# Density of states near the Fermi level and Fermi velocity in crystals of the Cu3Au type

With WC in FLEUR, we calculate the density of states near the Fermi level and Fermi velocity of 12 crystals of the Cu3Au type and list them below. The calculations start from crystal structures that PBEsol has already relaxed. The formula gives the mean atomic mass directly, independent of the calculations.

```
crystal,mean atomic mass (u),DOS within 0.2 eV of the Fermi level (states/eV per atom),mean Fermi velocity (×10⁵ m/s)
Fe3Pt,90.7,1.20,3.12
Ti3In,64.6,1.05,2.18
Ni3Au,93.3,1.66,2.23
LuAl3,64.0,0.33,7.49
CaTl3,163.3,0.55,8.94
Mg3Sc,29.5,0.91,4.32
Mn3Ge,59.4,1.11,1.84
Mg3Sn,47.9,0.40,9.51
RuW3,163.1,0.96,5.94
ScPt3,157.5,0.66,4.00
AgW3,164.8,0.56,6.34
AuRh3,126.4,2.00,2.85
```

Of all entries, Mg3Sn shows the highest Fermi velocity (9.51 ×10⁵ m/s), while Mn3Ge shows the lowest Fermi velocity (1.84 ×10⁵ m/s). The density of states near the Fermi level and the Fermi velocity mostly move in opposite directions in this table. The tendency fails for AuRh3 against Mn3Ge: the density of states near the Fermi level of AuRh3 is higher (2.00 states/eV per atom versus 1.11 states/eV per atom), and still its Fermi velocity is higher (2.85 ×10⁵ m/s versus 1.84 ×10⁵ m/s). Likewise, Fe3Pt has a higher density of states near the Fermi level than Ti3In (1.20 states/eV per atom against 1.05 states/eV per atom), and still its Fermi velocity of 3.12 ×10⁵ m/s is higher than the 2.18 ×10⁵ m/s we compute for Ti3In.